The density of states near the Fermi level and lattice parameter a shown below for 10 crystals of space group P-6m2 were calculated with AM05, with every run done in Quantum ESPRESSO 7.5.

```
crystal  DOS within 0.2 eV of the Fermi level (states/eV per atom)  a (Å)
Al2CuAg                                                        0.2   2.86
Nb3VN4                                                         0.3   2.91
Nb3MoN4                                                        0.3   2.94
HfMoN2                                                         0.3   2.92
Au2SnBi                                                        0.4   4.47
Au2PdSn                                                        0.5   4.12
TiAl2Ag                                                        0.5   2.88
AgAu2Sn                                                        0.5   4.24
TiNbN2                                                         0.6   2.90
NbRuN2                                                         0.9   2.92
```

Of all the crystals in the table, NbRuN2 has the highest density of states near the Fermi level (0.9 states/eV per atom) and Al2CuAg has the lowest density of states near the Fermi level (0.2 states/eV per atom). The density of states near the Fermi level and the lattice parameter a appear to vary independently here.